The table below lists the Debye temperature and maximum zone-centre phonon frequency without LO shift of 17 crystals that contain strontium, as calculated with SevenNet-0 in SevenNet 0.13.0.

```
crystal            structure  elastic Debye temperature (K)  max. phonon at Γ, no LO shift (cm⁻¹)
SrZrNi2Sb2               R3m                            231                                244.09
SrPbF4                  R-3m                            277                                288.35
SrEuNF                   R3m                            285                                369.56
BaSrRu2O6               Imm2                            318                                517.90
Sr2TaBiO6                R-3                            339                                727.36
SrCaTa2O6             P4/mmm                            401                                657.37
SrGe2O5                  P-1                            417                                785.00
SrSn2PbO6             P4/mmm                            447                                695.53
Sr3ZrRuO7               I4mm                            450                                635.18
Sr2NbSnO6             P4/mmm                            481                                617.03
SrHfO3      cubic perovskite                            495                                553.13
Ba2SrZr3O9              Pmm2                            501                                752.72
Sr2TaFeO6             P4/mmm                            503                                712.23
SrTi2PbO6              Fm-3m                            536                                784.08
Sr2ScNbO6             P4/mmm                            547                                757.37
Sr2HfTiO6               P4/m                            549                                765.15
SrZrAl2O6             P4/mmm                            691                                845.77
```

For most pairs of crystals in the table, the one with the higher maximum zone-centre phonon frequency without LO shift also has the higher Debye temperature. An exception is Sr2TaBiO6 compared with SrHfO3: its maximum zone-centre phonon frequency without LO shift is higher, 727.36 cm⁻¹ against 553.13 cm⁻¹, yet its Debye temperature, 339 K, is lower than the 495 K of SrHfO3. Among the crystals listed, SrZrAl2O6 has the highest Debye temperature, at 691 K, and SrZrNi2Sb2 the lowest, at 231 K. Of the crystals listed, 14 contain oxygen. Their Debye temperature averages 477 K, while the remaining crystals average 264 K.